# Results for crystals that contain iron: density, net spin moment per atom and mean nearest-neighbour distance

We calculated the density, net spin moment per atom and mean nearest-neighbour distance of 8 crystals that contain iron with PBEsol, using VASP 6.6.1. The results are collected in the table.

\begin{tabular}{lrrr}
\hline
crystal & density (g/cm³) & net moment per atom (μB) & mean nearest-neighbour distance (Å) \\
\hline
Fe2Co3Ni6Pt (Pm) & 10.554 & 1.182 & 2.4426 \\
LiFe2AgO6 (R32) & 5.736 & 0.568 & 1.9034 \\
CrFePdPt (Pmm2) & 12.675 & 0.000 & 2.6514 \\
FeNi2Pt2 (Imm2) & 14.773 & 0.967 & 2.4665 \\
Fe4Co5Ni (P4/mmm) & 8.831 & 1.968 & 2.3994 \\
MgFeF4 (Cmmm) & 3.777 & 0.667 & 1.9939 \\
MnFe2CoB4 (Pm) & 7.172 & 0.521 & 1.9539 \\
NaLiFe2Bi2 (P4mm) & 7.237 & 0.828 & 2.7747 \\
\hline
\end{tabular}

There was a general trend in the table for the mean nearest-neighbour distance to be larger when the density was higher. Fe2Co3Ni6Pt and NaLiFe2Bi2 went against the tendency. The density was higher for Fe2Co3Ni6Pt (10.554 g/cm³) than for NaLiFe2Bi2 (7.237 g/cm³), while the mean nearest-neighbour distance of Fe2Co3Ni6Pt (2.4426 Å) was smaller than that of NaLiFe2Bi2 (2.7747 Å).